## Crystals that contain oxygen: maximum atomic spin moment and degree of spin polarisation near the Fermi level

For 13 crystals that contain oxygen I calculated the maximum atomic spin moment and degree of spin polarisation near the Fermi level with LDA, using CP2K 2026.2, and collected the results in the table below. Before these calculations, the structures had been relaxed with a different method, PBE.

```
crystal	structure	max. spin moment of an atom (μB)	degree of spin polarisation (%)
Ca2VSbO6	I4/m	1.93	98
FeSnBi2O6	Cm	3.80	83
LaYMnO4	I4mm	3.58	55
VBiO3	P4mm	1.79	82
KLaCr2O6	P4/mmm	2.02	99
FeO	rock salt	3.70	99
FeO	NiAs type	3.65	98
LaMnTlMoO6	F-43m	3.89	9
MnCrO3	R3	4.25	4
MnSnBi2O6	Cm	4.49	17
Mg4CuO5	R-3m	0.58	100
LaYFe2O6	P4/mmm	2.73	54
MnBiO3	P4mm	3.82	82
```

On the whole, degree of spin polarisation near the Fermi level and maximum atomic spin moment move in opposite directions here. Where the degree of spin polarisation near the Fermi level is higher, the maximum atomic spin moment is usually smaller. FeO (rock salt) and VBiO3 go against the trend. The degree of spin polarisation near the Fermi level is higher for FeO (rock salt) (99 % versus 82 %), but the maximum atomic spin moment of FeO (rock salt) (3.70 μB) is larger than that of VBiO3 (1.79 μB).